Calculated values of mean nearest-neighbour distance and minimum direct gap follow for 18 crystals that contain calcium. Method: HSE06. Program: unnamed code.

| crystal | structure | mean nearest-neighbour distance (Å) | minimum direct gap (eV) |
|---|---|---|---|
| Ca3MgC4N8 | R-3m | 1.51 | 5.25 |
| CaSiF6 | Fm-3m | 1.76 | 9.67 |
| CaMoO4 | I4_1/a | 1.88 | 5.07 |
| CaWO4 | I4_1/a | 1.89 | 5.83 |
| Ca2Ge3O8 | C2/m | 1.93 | 5.41 |
| Ca2SiO4 | I4/mmm | 1.94 | 6.95 |
| CaNiO2 | Cmcm | 1.99 | 3.56 |
| CaSnF6 | Fm-3m | 2.00 | 8.10 |
| Ca2ZnWO6 | I4/m | 2.02 | 4.72 |
| Ca2ScBiO6 | R-3 | 2.12 | 4.27 |
| CaWS4 | I4_1/a | 2.32 | 1.79 |
| CaO | rock salt | 2.40 | 5.73 |
| Ca6SiGeO2 | P4/mmm | 2.55 | 0.48 |
| Ba4CaO5 | I4/m | 2.57 | 3.52 |
| CaMg3Se4 | Cm | 2.60 | 3.48 |
| Ca2C | antifluorite | 2.72 | 0.83 |
| Ca4Bi2O | I4/mmm | 2.72 | 1.76 |
| Ca2AlAgTe4 | I-42m | 2.77 | 2.65 |

At the top of the range in minimum direct gap stands CaSiF6, with 9.67 eV. At the bottom stands Ca6SiGeO2, with 0.48 eV. Crystals with a larger mean nearest-neighbour distance mostly have a smaller minimum direct gap.

CaSnF6 goes against this. Its mean nearest-neighbour distance is larger than that of Ca3MgC4N8 (2.00 Å against 1.51 Å), yet its minimum direct gap is larger (8.10 eV against 5.25 eV). For CaNiO2 and CaSnF6 the mean nearest-neighbour distance is nearly equal, 1.99 Å against 2.00 Å, whilst the minimum direct gap is 3.56 eV against 8.10 eV.